## Silicon-doped crystals: calculated distance to the site's neighbours and change in volume per atom

Listed below are the distance to the site's neighbours and change in volume per atom of 17 silicon-doped crystals. All values were calculated at the r2SCAN level, with the unnamed plane-wave code used throughout.

| crystal | crystal structure | defect | mean distance to neighbours (Å) | change in volume (%) |
|---|---|---|---|---|
| In7Sb3As4 | C2 | Si-doped, cell of 28 atoms | 2.593 | -2.09 |
| Ga2AsN | R3m | Si-doped, cell of 28 atoms | 2.314 | -0.88 |
| Pd | fcc | Si-doped, cell of 27 atoms | 2.710 | -0.79 |
| InTlP2 | Cm | Si-doped, −2% biaxial strain in the (11-20) plane, cell of 36 atoms | 2.306 | -0.65 |
| HgP4 | P2_1/c | Si-doped, cell of 30 atoms | 2.251 | -0.49 |
| Cu2ZnSnSe4 | I-42m | Si-doped, cell of 32 atoms | 2.389 | -0.48 |
| In2CS | P3m1 | Si-doped, +1% biaxial strain in the (0001) plane, cell of 36 atoms | 1.791 | -0.41 |
| TiAl4Mo | Amm2 | Si-doped, cell of 36 atoms | 2.789 | -0.39 |
| Al4Ga2As3P3 | P3m1 | Si-doped, cell of 48 atoms | 2.341 | -0.19 |
| Sc4Ge3 | I-43d | Si-doped, cell of 28 atoms | 2.851 | -0.19 |
| GaTe | rock salt | Si-doped, cell of 54 atoms | 2.881 | -0.14 |
| InAs | I-4m2 | Si-doped, −3% biaxial strain in the (001) plane, cell of 32 atoms | 2.548 | -0.09 |
| Ga6Sb5As | Cm | Si-doped, cell of 36 atoms | 2.636 | 0.27 |
| MgSe | rock salt | Si-doped, cell of 54 atoms | 2.769 | 0.34 |
| In7As4P3 | R3 | Si-doped, cell of 28 atoms | 2.565 | 0.51 |
| AuPS4 | I-4 | Si-doped, cell of 24 atoms | 2.153 | 1.10 |
| Cs2Tl2Cl3F3 | R3m | Si-doped, cell of 30 atoms | 2.112 | 3.45 |

The distance to the site's neighbours ranges from 1.791 Å for Si-doped In2CS to 2.881 Å for Si-doped GaTe. For the crystals listed, the distance to the site's neighbours does not follow the change in volume per atom in any evident way.